The 7 point defects in crystals that contain selenium in the table below were treated with r2SCAN+D3(BJ) in the unnamed plane-wave code, and their calculated change in volume per atom, distance to the site's neighbours and substitution energy are listed.

| crystal | crystal structure | defect | change in volume (%) | mean distance to neighbours (Å) | substitution energy (eV) |
|---|---|---|---|---|---|
| SnSe2 | CdI2 type | Ca-doped, cell of 27 atoms | -1.7 | 2.86 | -0.9 |
| AlSe | P6_3mc | Br-doped, cell of 48 atoms | -0.2 | 2.65 | 1.3 |
| Ga8Se5S3 | P3m1 | Sn-doped, cell of 48 atoms | 1.3 | 2.64 | 1.8 |
| Ga3InTeSe3 | P3m1 | Cl-doped, cell of 32 atoms | 0.5 | 2.63 | 0.7 |
| ZrSn3Se8 | P2/m | Al-doped, cell of 36 atoms | -2.4 | 2.60 | -0.4 |
| TiMoSe2S2 | P3m1 | P-doped, cell of 24 atoms | -0.8 | 2.39 | 2.4 |
| WSe2 | P6_3/mmc | C-doped, cell of 24 atoms | -0.8 | 2.02 | 3.1 |

At 2.86 Å, the distance to the site's neighbours of Ca-doped SnSe2 is the largest in the set. The smallest value, 2.02 Å, belongs to C-doped WSe2. Broadly speaking, the substitution energy and the distance to the site's neighbours move in opposite directions: where the former is higher, the latter is usually smaller. This tendency is not without exceptions. Br-doped AlSe has a higher substitution energy than Al-doped ZrSn3Se8 (1.3 eV against -0.4 eV), yet its distance to the site's neighbours is larger (2.65 Å against 2.60 Å). All defects are treated in the neutral charge state, with the elemental phases as the reservoirs for added or removed atoms.